## Mean nearest-neighbour distance and minimum direct gap of crystals of space group Pm, calculated values

Here are the calculated mean nearest-neighbour distance and minimum direct gap for 9 crystals of space group Pm, obtained with PBE in VASP 6.6.1.

| crystal | mean nearest-neighbour distance (Å) | minimum direct gap (eV) |
|---|---|---|
| ZrGe3O8 | 1.82 | 3.2 |
| Ge2SiN4 | 1.80 | 2.7 |
| Nb2VSbO10 | 1.87 | 1.2 |
| Y3Sc4AlN8 | 2.22 | 0.3 |
| V3Bi3N8 | 1.92 | 0.8 |
| MgZnCd2O4 | 2.05 | 0.5 |
| ZnCd3Se2S2 | 2.51 | 0.6 |
| Zr3Si3N8 | 1.83 | 1.9 |
| Mg2ZnCdTe4 | 2.76 | 1.4 |

Of the crystals in the table, Mg2ZnCdTe4 has the largest mean nearest-neighbour distance, 2.76 Å, and Ge2SiN4 the smallest mean nearest-neighbour distance, 1.80 Å. Crystals with a larger mean nearest-neighbour distance mostly have a smaller minimum direct gap, though not without exceptions. An exception is Mg2ZnCdTe4: its mean nearest-neighbour distance is larger than that of MgZnCd2O4 (2.76 Å against 2.05 Å), yet its minimum direct gap is larger (1.4 eV against 0.5 eV).